**Data set of crystals that contain oxygen with mean nearest-neighbour distance, effective electron mass and band gap**

With r2SCAN in VASP 6.6.1, the mean nearest-neighbour distance, effective electron mass and band gap were calculated for 7 crystals that contain oxygen. The table collects the results. The column for mean atomic mass comes straight from the formula of each crystal, not from the calculations.

```
crystal    structure  mean nearest-neighbour distance (Å)  electron mass (mₑ)  mean atomic mass (u)  band gap (eV)
Mg4Ta2O9       P-3c1                                1.966                1.27                    40          4.792
TiO2          P3_121                                1.812                1.20                    27          3.899
HfSiO4         P-4m2                                1.860                0.37                    45          3.172
La3GeN3O2       Fmm2                                2.143                0.90                    63          2.302
NbCuO3           R-3                                1.949                2.50                    41          1.302
WTeO6           P4mm                                1.858                0.31                    51          1.261
Sr2TiPbO6     P4/mmm                                2.149                0.22                    53          0.655
```

Of all entries, Mg4Ta2O9 has the largest band gap (4.792 eV) and Sr2TiPbO6 the smallest (0.655 eV). Sorting by mean atomic mass brings out a trend: the band gap is mostly smaller where the mean atomic mass is higher, even if not in every case. Against this tendency, La3GeN3O2 has a higher mean atomic mass than WTeO6 (63 u against 51 u) but a larger band gap (2.302 eV against 1.261 eV).